The table below lists the maximum atomic spin moments of 13 crystals that contain lithium, calculated with PBEsol in SIESTA 5.4.2. The crystal structures were relaxed beforehand with another method, PBE. You can get the mean atomic mass from the formula alone, without any calculation of the crystal.

| crystal | structure | max. spin moment of an atom (μB) | mean atomic mass (u) |
|---|---|---|---|
| LiMn2InTe4 | I-42m | 4.438 | 92.8 |
| LiScCr2O4 | Pmmm | 2.421 | 27.5 |
| Rb2LiFeF6 | P-3m1 | 4.072 | 34.8 |
| Li4MnCo3O8 | R-3m | 2.294 | 24.2 |
| Li2MnFeO4 | I-4m2 | 3.794 | 23.6 |
| Li2MnFeO4 | P2 | 3.695 | 23.6 |
| Li2MnMo3O8 | P6_3mc | 4.417 | 34.6 |
| NaLiTiCoO4 | Cm | 2.512 | 25.1 |
| Li2MnCr3O8 | P6_3mc | 3.180 | 25.2 |
| Li2ScVO4 | P2/m | 1.760 | 21.7 |
| Li2V3MnO8 | P6_3mc | 4.059 | 25.0 |
| Li2MnCl4 | I4/mmm | 4.529 | 30.1 |
| Li2MgMn3O8 | R-3m | 2.739 | 23.6 |

Start with the extremes: the maximum atomic spin moment is largest for Li2MnCl4, at 4.529 μB, and smallest for Li2ScVO4, at 1.760 μB. In most cases a crystal with a higher mean atomic mass than another also has a larger maximum atomic spin moment. Li2MnFeO4 (I-4m2) and LiScCr2O4 break the rule: LiScCr2O4 has a higher mean atomic mass (27.5 u against 23.6 u) and still a smaller maximum atomic spin moment (2.421 μB against 3.794 μB). NaLiTiCoO4 and Li2V3MnO8 have nearly the same mean atomic mass (25.1 u and 25.0 u), but their maximum atomic spin moment differs clearly: 2.512 μB against 4.059 μB.